For 11 crystals that contain hafnium I have computed the band gaps with B3LYP, using VASP 6.6.1. The results are collected in the table below. Before these calculations, I relaxed the structures with a different method, r2SCAN. The mean atomic mass in the table is not a result of the calculations. It follows directly from the chemical formula.

```
crystal      structure  band gap (eV)  mean atomic mass (u)
Zr2HfPb3Se9       P3m1           1.22                   113
HfSiC2          Pmc2_1           1.48                    58
HfTi2VO8            Cm           3.04                    38
Ce2HfO6          P-3m1           3.40                    62
Ba2HfTiO6         Pmm2           4.09                    60
BaHfTi2O7         Imma           4.36                    48
SrHf2PbO6       P4/mmm           4.87                    75
Zr2HfTiO8        I-42m           5.39                    45
ZrHf3O8           Immm           5.73                    63
Sc2HfGeO7           Cm           6.54                    41
HfO2          P4_2/nmc           6.63                    70
```

The largest band gap in the table belongs to HfO2 and the smallest to Zr2HfPb3Se9. Between band gap and mean atomic mass the table shows no evident connection.